Table: surface energy and mean nearest-neighbour distance for films with (100) faces

The following table gives the surface energy and mean nearest-neighbour distance of 14 films with (100) faces. Every value in it was calculated with PBEsol in Quantum ESPRESSO.

```
crystal          crystal structure    film  surface energy (J/m²)  mean nearest-neighbour distance (Å)
ZrIr2MoSi2(100)             Pmn2_1   5.7 Å                    2.9                                 2.44
OsS2(100)                     Pnnm   9.0 Å                    2.3                                 2.23
MnGaNi2(100)                I4/mmm   3.7 Å                    2.1                                 2.41
Rh2IrSn(100)                I4/mmm   7.9 Å                    2.0                                 2.69
CuAu2Pt3(100)                 C2/m   4.2 Å                    2.0                                 2.66
TiSi(100)                     Cmmm   9.0 Å                    1.8                                 2.61
MgGeN2(100)                 Pna2_1  11.0 Å                    1.8                                 1.87
TaWN2(100)                  Pmn2_1   9.2 Å                    1.6                                 1.97
HfNiGe2(100)                Pmn2_1   7.8 Å                    1.5                                 2.47
CaPd2As2(100)               I4/mmm   6.4 Å                    0.9                                 2.57
CdCoAs(100)                 P4/nmm   6.0 Å                    0.9                                 2.46
NaAlGe(100)                 P4/nmm  10.4 Å                    0.6                                 2.74
PdSeS(100)                  Pca2_1   8.7 Å                    0.6                                 2.27
GaInO3(100)                   C2/m   6.4 Å                    0.5                                 1.91
```

At one end of the range in mean nearest-neighbour distance stands NaAlGe(100) with 2.74 Å, at the other MgGeN2(100) with 1.87 Å. Knowing the mean nearest-neighbour distance of a crystal in this table tells us little about its surface energy. ZrIr2MoSi2(100) and HfNiGe2(100) have nearly the same mean nearest-neighbour distance (2.44 Å and 2.47 Å), but their surface energy differs clearly: 2.9 J/m² against 1.5 J/m².